Computed values of the maximum shift of a host atom and outward shift of the neighbours are given for 10 point defects in crystals that contain germanium. We used PBE within VASP 6.6.1.

```
crystal,crystal structure,defect,max. shift of a host atom (Å),mean outward shift of neighbours (Å)
SiGe5,P3m1,"Ge-on-Si antisite, cell of 24 atoms",0.050,0.04
GeSb2Te4,–,"Te vacancy (next to 6 Sb), sheet, cell of 27 atoms",0.547,-0.12
Si5Ge7N16,P1,"N vacancy (site 16 of 16), cell of 27 atoms",0.216,-0.08
Zr2SiGeO8,I-4,"Ge-on-Zr antisite (site 2 of 2), cell of 24 atoms",0.100,-0.03
Ba6SiGeO10,I-42m,"O vacancy (next to 1 Si), cell of 35 atoms",0.121,-0.09
Hf2Ge,I4/mcm,"Ge vacancy, −2% biaxial strain in the (001) plane, cell of 23 atoms",0.045,-0.03
SiGe,Pmc2_1,"Si vacancy (next to 2 Ge and 2 Si), cell of 23 atoms",1.800,-0.50
Ta3Si5Ge,C2,"Ta vacancy (10-fold site), cell of 26 atoms",0.148,-0.07
Ge7Sn,P3m1,"Ge vacancy (site 5 of 7), cell of 31 atoms",0.292,-0.22
HfGeSn2O8,Pm,"O vacancy (site 2 of 8), cell of 23 atoms",0.322,-0.03
```

We observe an inverse trend between the maximum shift of a host atom and the outward shift of the neighbours. Exceptions may occur. The O vacancy in HfGeSn2O8 and the O vacancy in Ba6SiGeO10 form an exception. The O vacancy in HfGeSn2O8 leads in maximum shift of a host atom, with 0.322 Å against 0.121 Å. Its outward shift of the neighbours is larger nonetheless, with -0.03 Å against -0.09 Å. Among these crystals, the outward shift of the neighbours is largest for the Ge-on-Si antisite in SiGe5 (0.04 Å). It is smallest for the Si vacancy in SiGe (-0.50 Å).